Computed outward shift of the neighbours, defect formation energy and maximum shift of a host atom, point defects in crystals that contain lithium

For 14 point defects in crystals that contain lithium, the table shows outward shift of the neighbours, defect formation energy and maximum shift of a host atom. These are results of MACE-MPA-0 calculations run in MACE.

```
crystal	crystal structure	defect	mean outward shift of neighbours (Å)	defect formation energy (eV)	max. shift of a host atom (Å)
LiGaTe2	P-4m2	Ga vacancy, cell of 31 atoms	-0.307	2.79	0.34
NaLiBrCl	R3m	Li vacancy, cell of 27 atoms	0.158	3.57	0.22
Li5AlAgSn	R3m	Ag-on-Sn antisite, cell of 32 atoms	0.002	0.68	0.07
Li5Sn2	R-3m	Li vacancy (next to 4 Li and 4 Sn), cell of 27 atoms	-0.189	0.29	0.42
Li4Au2SiSn	R3m	Au vacancy (11-fold site), cell of 31 atoms	-0.065	1.49	0.20
LiZnPt6	P4/mmm	Pt vacancy (next to 2 Li, 8 Pt and 2 Zn), cell of 31 atoms	-0.046	1.54	0.10
LiAlO2	R-3m	O vacancy, cell of 27 atoms	0.017	8.03	0.10
LiCu3	I4/mmm	Cu vacancy (site 2 of 2), cell of 31 atoms	-0.013	0.92	0.11
Li2MgPb	Heusler	Pb vacancy, cell of 31 atoms	-0.074	1.62	0.10
LiPd2Sb	Heusler	Li vacancy, cell of 31 atoms	0.008	1.46	0.02
KLiTa2O6	Pmm2	O vacancy (next to 2 Ta), cell of 29 atoms	0.056	5.91	0.15
Li8PbO6	R-3	O vacancy, cell of 29 atoms	0.220	3.47	0.64
Li3Pb	Fm-3m	Li vacancy (next to 4 Li and 4 Pb), cell of 31 atoms	-0.113	0.65	0.14
Li2ZrN2	P-3m1	N vacancy, cell of 44 atoms	0.163	2.83	0.18
```

There is no clear relation between the maximum shift of a host atom and the defect formation energy in this table. Each defect is neutral, and its energy assumes that atoms come from or go to the pure elements.